# Results table: formation energy, density and lattice parameter a of crystals with the rock-salt structure that contain bismuth

For 7 crystals with the rock-salt structure that contain bismuth, the formation energy, density and lattice parameter a were calculated in UPET 0.3.1 at the PET-OMat-S level and are listed below. No calculation is behind the mean atomic mass. It is fixed by the formula.

```json
[
  {"crystal": "LuBi", "formation energy (eV/atom)": -0.69, "density (g/cm³)": 10.5, "a (Å)": 6.2444, "mean atomic mass (u)": 192.0},
  {"crystal": "DyBi", "formation energy (eV/atom)": -0.84, "density (g/cm³)": 9.7, "a (Å)": 4.4774, "mean atomic mass (u)": 185.7},
  {"crystal": "SmBi", "formation energy (eV/atom)": -0.91, "density (g/cm³)": 8.9, "a (Å)": 6.4442, "mean atomic mass (u)": 179.7},
  {"crystal": "BiSb", "formation energy (eV/atom)": 0.06, "density (g/cm³)": 8.4, "a (Å)": 6.4031, "mean atomic mass (u)": 165.4},
  {"crystal": "LaBi", "formation energy (eV/atom)": -1.03, "density (g/cm³)": 7.8, "a (Å)": 6.6624, "mean atomic mass (u)": 173.9},
  {"crystal": "YBi", "formation energy (eV/atom)": -0.88, "density (g/cm³)": 7.8, "a (Å)": 6.3402, "mean atomic mass (u)": 148.9},
  {"crystal": "ScBi", "formation energy (eV/atom)": -0.65, "density (g/cm³)": 7.7, "a (Å)": 6.0401, "mean atomic mass (u)": 127.0}
]
```

The highest density in the table belongs to LuBi (10.5 g/cm³), the lowest to ScBi (7.7 g/cm³). Mean atomic mass and density tend to rise together here, with some exceptions. Against the tendency, LaBi shows a higher mean atomic mass than BiSb (173.9 u vs. 165.4 u), while its density is lower (7.8 g/cm³ vs. 8.4 g/cm³). LaBi is less dense than BiSb even though its atoms are heavier. The reason is that they take up more room: 36.97 Å³ per atom against 32.81 Å³.